### Crystals of space group C222 compared by lattice parameter b, volume per atom and band gap

Below are the lattice parameter b, volume per atom and band gap of 6 crystals of space group C222. Each value was computed with PBEsol+U in SIESTA 5.4.2.

| crystal | b (Å) | volume per atom (Å³) | band gap (eV) |
|---|---|---|---|
| ZrSi2O6 | 9.88 | 17.12 | 5.1 |
| Si2GeO6 | 9.00 | 14.56 | 4.5 |
| TiSi2O6 | 9.46 | 15.83 | 4.3 |
| ZrHf2TiO8 | 10.33 | 13.44 | 3.2 |
| Zr2HfTiO8 | 10.41 | 13.51 | 3.1 |
| ZrHfTi2O8 | 10.13 | 12.85 | 2.5 |

There is a general tendency for the volume per atom to be larger where the band gap is larger. Si2GeO6 and TiSi2O6 run against this tendency. Although the band gap of Si2GeO6 is larger, 4.5 eV as against 4.3 eV, its volume per atom (14.56 Å³) is smaller than that of TiSi2O6 (15.83 Å³).

Of the crystals listed, ZrSi2O6 has the largest volume per atom, 17.12 Å³, and ZrHfTi2O8 has the smallest, 12.85 Å³. Averaged over the 3 crystals that contain silicon, the volume per atom is 15.84 Å³, compared with 13.27 Å³ for the rest.